For 6 crystals with the fluorite structure, the table reports density of states near the Fermi level, lattice parameter a and Fermi velocity as obtained from calculations with vdW-DF-cx. These calculations were carried out in SIESTA 5.4.2.

| crystal | DOS within 0.2 eV of the Fermi level (states/eV per atom) | a (Å) | mean Fermi velocity (×10⁵ m/s) |
|---|---|---|---|
| VH2 | 0.47 | 4.18 | 3.5 |
| PtO2 | 0.53 | 5.00 | 4.9 |
| CoSi2 | 0.35 | 5.36 | 7.4 |
| LuH2 | 0.19 | 4.97 | 7.2 |
| GeSn2 | 0.39 | 6.96 | 9.1 |
| NiSi2 | 0.30 | 5.44 | 7.0 |

The data show a tendency for the lattice parameter a and the Fermi velocity to move together. A crystal with a larger lattice parameter a mostly has a higher Fermi velocity. One exception concerns PtO2 and LuH2. Of the two, PtO2 has the larger lattice parameter a, at 5.00 Å compared with 4.97 Å. Its Fermi velocity of 4.9 ×10⁵ m/s is nevertheless lower than the 7.2 ×10⁵ m/s found for LuH2.